## The minimum direct gaps of crystals that contain oxygen

Here are 7 crystals that contain oxygen with their minimum direct gaps. None of these numbers were measured. They come from PBE0@PBE calculations run in GPAW. Before these calculations, the structures had been relaxed with PBEsol. The mean atomic mass is not a calculated result. It follows directly from each formula.

| crystal | minimum direct gap (eV) | mean atomic mass (u) |
|---|---|---|
| ZnO (wurtzite) | 3.27 | 40.7 |
| Ag3AsO3 (R3c) | 3.98 | 63.8 |
| SiGeSn2O8 (Cmm2) | 4.03 | 38.8 |
| KCaNbPbO6 (F-43m) | 4.30 | 47.5 |
| Ag2H6SeSO10 (P1) | 4.45 | 24.6 |
| Ge2SnO6 (C222) | 5.13 | 40.0 |
| SrGa2O4 (Cc) | 5.43 | 41.6 |

The mean atomic mass and the minimum direct gap show no clear link in this table. At the top for minimum direct gap stands SrGa2O4, with 5.43 eV. At the bottom stands ZnO, with 3.27 eV.